In this section we turn to 9 films with (101) faces, whose surface energy and mean nearest-neighbour distance were calculated with PET-MAD-S 1.6 using UPET 0.3.1 and are set out in the table below.

<table>
<tr><th>crystal</th><th>crystal structure</th><th>film</th><th>surface energy (J/m²)</th><th>mean nearest-neighbour distance (Å)</th></tr>
<tr><td>Al3CuRu2(101)</td><td>P4/mmm</td><td>11.4 Å</td><td>2.666</td><td>2.4945</td></tr>
<tr><td>Zr2Ir(101)</td><td>I4/mcm</td><td>8.5 Å</td><td>1.909</td><td>2.6447</td></tr>
<tr><td>In2CdSe4(101)</td><td>I-42m</td><td>15.9 Å</td><td>0.476</td><td>2.5672</td></tr>
<tr><td>ZrO2(101)</td><td>P4_2/nmc</td><td>11.8 Å</td><td>1.268</td><td>2.0623</td></tr>
<tr><td>In2Ag(101)</td><td>I4/mcm</td><td>13.4 Å</td><td>0.561</td><td>2.8748</td></tr>
<tr><td>KAlTe2(101)</td><td>I4/mcm</td><td>5.3 Å</td><td>0.145</td><td>2.8843</td></tr>
<tr><td>CaCdF4(101)</td><td>P4/mmm</td><td>6.4 Å</td><td>0.503</td><td>2.3126</td></tr>
<tr><td>InTlTe2(101)</td><td>I4/mcm</td><td>10.9 Å</td><td>0.373</td><td>2.9185</td></tr>
<tr><td>PtPb4(101)</td><td>P4/nbm</td><td>6.7 Å</td><td>0.413</td><td>2.7808</td></tr>
</table>

The surface energy broadly moves against the mean nearest-neighbour distance, so that crystals whose mean nearest-neighbour distance is larger tend to have a surface energy that is lower. A departure from this tendency is seen for Zr2Ir(101) and CaCdF4(101). Of the two, Zr2Ir(101) has the larger mean nearest-neighbour distance, 2.6447 Å compared with 2.3126 Å, whereas its surface energy, 1.909 J/m², is higher than the 0.503 J/m² of CaCdF4(101). The surface energies range from 0.145 J/m² for KAlTe2(101) up to 2.666 J/m² for Al3CuRu2(101).